### Computed work function, band gap, mean nearest-neighbour distance and layer spacing for sheets that contain tellurium

Here we collect work function, band gap, mean nearest-neighbour distance and layer spacing of 7 sheets that contain tellurium, each value calculated with r2SCAN+D3(BJ) using VASP.

```
crystal        form  work function (eV)  band gap (eV)  mean nearest-neighbour distance (Å)  layer spacing (Å)
HfTaTe2S2  2 layers                 4.7            0.0                               2.5918               6.53
TaTe2      2 layers                 4.9            0.0                               2.7379               6.78
TiTe2      2 layers                 5.0            0.0                               2.7641               6.67
Zr4Te5Se3  2 layers                 5.0            0.0                               2.7750               6.60
HfTaTe4    4 layers                 4.6            0.0                               2.8175               6.79
ZrTe5      2 layers                 4.4            0.0                               2.8866               7.42
InSbTe3    2 layers                 5.2            0.0                               2.9629              10.25
```

Among these crystals, InSbTe3 shows the largest mean nearest-neighbour distance (2.9629 Å), while HfTaTe2S2 shows the smallest (2.5918 Å). We see a general tendency for a larger layer spacing to go with a larger mean nearest-neighbour distance. TaTe2 and Zr4Te5Se3 do not fit the tendency. With the larger layer spacing (6.78 Å against 6.60 Å), TaTe2 still has the smaller mean nearest-neighbour distance (2.7379 Å against 2.7750 Å).